For 15 films that contain tungsten, the work function and mean nearest-neighbour distance were computed with PBE, using GPAW. The results are given in the table.

| crystal | crystal structure | film | work function (eV) | mean nearest-neighbour distance (Å) |
|---|---|---|---|---|
| TiW(100) | P2_1/m | 5.5 Å | 3.51 | 2.62 |
| WSiC2(10-10) | P6_3mc | 5.4 Å | 4.67 | 1.87 |
| W2MoSi6(100) | C2/m | 17.8 Å | 4.75 | 2.55 |
| NbWSi4(100) | C2/m | 12.1 Å | 4.26 | 2.59 |
| WMo6(001) | C2/m | 15.7 Å | 3.82 | 2.65 |
| Ta2W5Mo3(100) | – | 8 Å, Ta at the surface | 4.02 | 2.67 |
| NbW2Si6(001) | C2/m | 4.5 Å | 4.77 | 2.56 |
| NbW2(001) | I4/mmm | 4.8 Å | 3.94 | 2.68 |
| TiW5(010) | Cmmm | 6.7 Å | 4.91 | 2.72 |
| W2B(101) | I4/mcm | 3.6 Å | 4.04 | 2.17 |
| PdWSi(001) | Pnma | 7.5 Å | 4.59 | 2.47 |
| Hf3WO8(010) | Cmmm | 6.9 Å | 3.26 | 1.99 |
| Nb3W3Si8Ge4(010) | – | 12 Å, Ge at the surface | 4.34 | 2.62 |
| WC(11-20) | WC type | 4.4 Å | 4.53 | 2.09 |
| WPb2(0001) | P6_222 | 12.7 Å | 4.13 | 2.89 |

The mean nearest-neighbour distance is largest for WPb2(0001) (2.89 Å) and smallest for WSiC2(10-10) (1.87 Å). Knowing the mean nearest-neighbour distance of a crystal in this table tells you little about its work function. Compare TiW(100) and NbWSi4(100). Their mean nearest-neighbour distances are almost equal, 2.62 Å and 2.59 Å, while the work function is 3.51 eV for TiW(100) and 4.26 eV for NbWSi4(100).